Using the unnamed code with PBEsol+SOC, I obtained the volume per atom, density and band gap of 11 crystals of two elements, listed in the table below. Unlike the other columns, the mean atomic mass was not calculated but obtained from the formula.

| crystal | structure | volume per atom (Å³) | density (g/cm³) | band gap (eV) | mean atomic mass (u) |
|---|---|---|---|---|---|
| Li2Se | antifluorite | 17.5 | 2.94 | 2.71 | 31 |
| CdF2 | fluorite | 13.0 | 6.40 | 2.99 | 50 |
| MgSe | rock salt | 20.2 | 4.24 | 1.63 | 52 |
| KBr | rock salt | 35.1 | 2.81 | 4.12 | 60 |
| CdS | zinc blende | 24.7 | 4.86 | 0.99 | 72 |
| GaAs | zinc blende | 22.6 | 5.30 | 0.33 | 72 |
| GaSb | zinc blende | 28.6 | 5.55 | 0.00 | 96 |
| YTe | rock salt | 28.1 | 6.40 | 0.00 | 108 |
| InTe | rock salt | 29.2 | 6.89 | 0.00 | 121 |
| Bi2Se3 | R-3m | 28.4 | 7.66 | 0.31 | 131 |
| Ir2P | antifluorite | 14.1 | 16.27 | 0.00 | 138 |

The lowest density in this set is that of KBr (2.81 g/cm³), and the highest is that of Ir2P (16.27 g/cm³). The mean atomic mass and the density mostly rise together in this table: a higher mean atomic mass usually goes with a higher density.

The tendency does not hold for CdS and CdF2. The mean atomic mass of CdS is higher (72 u, against 50 u for CdF2). Its density is lower (4.86 g/cm³, against 6.40 g/cm³). Density is the mean atomic mass divided by the volume per atom. The volume per atom is 24.7 Å³ for CdS and 13.0 Å³ for CdF2, so CdS ends up less dense even though its atoms are heavier.